The table below holds the gap between filled and empty levels, distance to the site's neighbours, change in volume per atom and maximum atomic spin moment of 6 point defects in crystals that contain sulfur, obtained from PBE+D3(BJ) calculations performed in VASP 6.6.1.

| crystal | crystal structure | defect | gap between filled and empty levels (eV) | mean distance to neighbours (Å) | change in volume (%) | max. spin moment of an atom (μB) |
|---|---|---|---|---|---|---|
| PtSnSeS3 | Pm | V-doped, cell of 24 atoms | 0.00 | 2.433 | -3.85 | 1.3 |
| La4Te3S3 | R3m | Sb-doped, cell of 30 atoms | 0.10 | 3.189 | -0.92 | 0.2 |
| HfS3 | P2_1/m | V-doped, +1.5% biaxial strain in the (001) plane, cell of 32 atoms | 0.69 | 2.514 | -0.55 | 1.0 |
| W3MoS8 | Pmm2 | Fe-doped, cell of 24 atoms | 0.00 | 2.332 | -0.54 | 1.7 |
| Al8Se7S | P3m1 | As-doped, cell of 64 atoms | 0.05 | 2.396 | -0.29 | 0.2 |
| VSn4Se5S5 | Cm | 10% Cl | 0.08 | 2.710 | 1.25 | 1.6 |

A larger gap between filled and empty levels mostly goes with a larger distance to the site's neighbours. The trend does not hold for V-doped HfS3 and Sb-doped La4Te3S3. Although the gap between filled and empty levels of V-doped HfS3 is larger (0.69 eV versus 0.10 eV), its distance to the site's neighbours, 2.514 Å, is smaller than that of Sb-doped La4Te3S3, 3.189 Å.